### Calculated volume per atom and elastic constant C11 for crystals that contain cobalt

Below are 13 crystals that contain cobalt. For each one, the table shows the volume per atom and elastic constant C11 that come out of our PET-OMat-S calculations in UPET 0.3.1.

| crystal | structure | volume per atom (Å³) | C11 (GPa) |
|---|---|---|---|
| Li2Co3Ni3C2 | P-4m2 | 10.333 | 356 |
| Ti2TaCo8Mo | P3m1 | 12.241 | 336 |
| Co2NiCu3 | P-3m1 | 11.335 | 295 |
| Co7Ni | Fm-3m | 10.841 | 242 |
| CoNi4AgSn2 | R3m | 14.015 | 214 |
| MnFeCoNi5 | P4/mmm | 11.094 | 183 |
| Co2AgSn | Heusler | 14.487 | 162 |
| V2CoRuO6 | R3 | 10.515 | 160 |
| CeCo2GeSn | I4mm | 18.326 | 133 |
| Y2CoAgBi2 | R3m | 24.793 | 112 |
| CoCuAg2 | Heusler | 14.734 | 107 |
| MnCoAgGe | F-43m | 14.243 | 86 |
| CoSb2O4 | P4_2/mbc | 15.980 | 85 |

If we scan the elastic constant C11 column, Li2Co3Ni3C2 comes out on top and CoSb2O4 ends up at the bottom. The table shows a clear tendency. Crystals whose volume per atom is larger mostly have an elastic constant C11 that is lower. One exception shows up with Ti2TaCo8Mo and V2CoRuO6: Ti2TaCo8Mo has the larger volume per atom (12.241 Å³ against 10.515 Å³), and still its elastic constant C11 is higher, 336 GPa against 160 GPa. These results leave open whether every crystal in the list can be made, and some of them exist only on paper.